The rows hold 14 crystals of three elements. Their basal-plane Drude plasma energy, degree of spin polarisation near the Fermi level and density are calculated values, obtained with PBE in VASP.

| crystal | structure | basal-plane Drude plasma energy (eV) | degree of spin polarisation (%) | density (g/cm³) |
|---|---|---|---|---|
| FeNiIr2 | P4/mmm | 6.5 | 12.1 | 15.95 |
| Co2IrRu | P4/mmm | 7.4 | 6.9 | 13.76 |
| Ni2PdPt | P4/mmm | 6.5 | 67.2 | 13.05 |
| Co2PdPt | P4/mmm | 6.7 | 71.9 | 12.98 |
| CoNi2Pt | R3m | 6.6 | 72.4 | 12.42 |
| CoCuPd | P3m1 | 6.1 | 66.8 | 9.77 |
| Co2CuRu | P-6m2 | 5.7 | 24.9 | 9.76 |
| Co2CuAg | P-6m2 | 6.7 | 68.4 | 9.16 |
| Fe2CoPd | P-6m2 | 5.8 | 74.1 | 9.06 |
| CoNiGe | P3m1 | 4.4 | 16.1 | 8.96 |
| Co2NiCu | P-6m2 | 6.3 | 65.8 | 8.93 |
| FeCo2Ni | P3m1 | 5.8 | 59.4 | 8.73 |
| AlCoNi2 | R3m | 4.9 | 49.9 | 7.25 |
| Al2Co2Cu | I4/mmm | 4.8 | 54.2 | 6.37 |

Basal-plane Drude plasma energy and density go together, as a rule. A higher basal-plane Drude plasma energy mostly comes with a higher density. Exceptions exist. Take Co2NiCu: its basal-plane Drude plasma energy, 6.3 eV, is higher than that of Co2CuRu, 5.7 eV. Yet its density, 8.93 g/cm³, is lower than that of Co2CuRu, 9.76 g/cm³. Of the crystals, 3 contain platinum. Their mean basal-plane Drude plasma energy is 6.6 eV, against 5.9 eV for the others.